The maximum shift of a host atom, gap between filled and empty levels and defect formation energy of 13 tin interstitials are given below. Each value is a calculated result. The calculations used PBEsol in VASP.

```
crystal     crystal structure                                                                       defect  max. shift of a host atom (Å)  gap between filled and empty levels (eV)  defect formation energy (eV)
Si14GeSn                P-42m                                            Sn interstitial, cell of 33 atoms                            2.3                                     0.000                           3.4
Si7Sn                     R3m                                            Sn interstitial, cell of 33 atoms                            2.2                                     0.000                           2.6
K5SnAs3                P2_1/c                                            Sn interstitial, cell of 37 atoms                            1.8                                     0.337                           1.3
Zn3CdSn2O8               Imm2                                            Sn interstitial, cell of 29 atoms                            1.7                                     0.526                           3.8
SrSn2As2                 R-3m  Sn interstitial, +1.6% biaxial strain in the (0001) plane, cell of 36 atoms                            1.7                                     0.063                           2.7
Si4SnC5                    Cm                                            Sn interstitial, cell of 31 atoms                            1.2                                     0.000                          11.7
Ge5SnN8                    Pm                                            Sn interstitial, cell of 29 atoms                            1.1                                     0.842                           2.7
Sn2TeSe                  R-3m                                            Sn interstitial, cell of 29 atoms                            0.9                                     0.000                           2.4
SiGeSn2O8                  C2                                            Sn interstitial, cell of 25 atoms                            0.7                                     1.167                           0.6
SiGe2SnO8                  C2                                            Sn interstitial, cell of 25 atoms                            0.7                                     1.904                           0.7
SiGe2Sn3N8                 Pm                                            Sn interstitial, cell of 29 atoms                            0.6                                     0.034                           2.2
ZrTiSn2S8                C2/m                                            Sn interstitial, cell of 25 atoms                            0.3                                     0.000                          -0.8
SnSeS                    Imma                                            Sn interstitial, cell of 25 atoms                            0.1                                     0.000                          -0.1
```

Of all crystals here, the Sn interstitial in Si14GeSn has the largest maximum shift of a host atom. Its value is 2.3 Å. The smallest maximum shift of a host atom is that of the Sn interstitial in SnSeS, at 0.1 Å. The defect formation energy mostly grows with the maximum shift of a host atom. A few crystals may break this pattern. Compare the Sn interstitial in Si7Sn with the Sn interstitial in Si4SnC5. The maximum shift of a host atom is larger for the Sn interstitial in Si7Sn, at 2.2 Å against 1.2 Å. The defect formation energy of the Sn interstitial in Si7Sn, 2.6 eV, is nevertheless lower than that of the Sn interstitial in Si4SnC5, 11.7 eV. Defects are taken as neutral. The reference for exchanged atoms is the pure elements.